This table contains 11 point defects in crystals that contain indium with their density of states near the Fermi level and maximum shift of a host atom, calculated with PBEsol in VASP.

| crystal | crystal structure | defect | DOS within 0.4 eV of the Fermi level (states/eV per atom) | max. shift of a host atom (Å) |
|---|---|---|---|---|
| Mg3In | Cu3Au type | B interstitial, cell of 33 atoms | 0.385 | 0.07 |
| GaInSbP | R3m | In interstitial, cell of 29 atoms | 0.168 | 2.61 |
| Sr11Al4In3 | Fm-3m | In-on-Sr antisite (6-fold site), cell of 36 atoms | 0.732 | 0.49 |
| GaIn5As6 | Amm2 | In vacancy (next to 6 As and 2 In), cell of 23 atoms | 0.339 | 1.01 |
| In2SbP | R3m | Sb-on-P antisite, cell of 28 atoms | 0.052 | 0.23 |
| In4CN3 | Pm-3m | C vacancy, cell of 31 atoms | 0.149 | 0.11 |
| InFeO3 | P6_3/mmc | Fe vacancy, cell of 29 atoms | 0.428 | 0.40 |
| LiTa2InN4 | I-4m2 | Ta-on-In antisite, cell of 32 atoms | 0.201 | 0.11 |
| ScAlInAs3 | P3m1 | In interstitial, cell of 25 atoms | 0.312 | 2.20 |
| AlInTeC | R3m | In vacancy, cell of 27 atoms | 0.245 | 0.28 |
| Ga2InBi2Sb | P3m1 | Sb vacancy, cell of 23 atoms | 0.312 | 0.97 |

There is no evident relation between density of states near the Fermi level and maximum shift of a host atom among these crystals. The 3 crystals that contain gallium have a mean maximum shift of a host atom of 1.53 Å. For the others, the mean is 0.49 Å. Of all entries, the In interstitial in GaInSbP has the largest maximum shift of a host atom, at 2.61 Å, and the B interstitial in Mg3In the smallest, at 0.07 Å.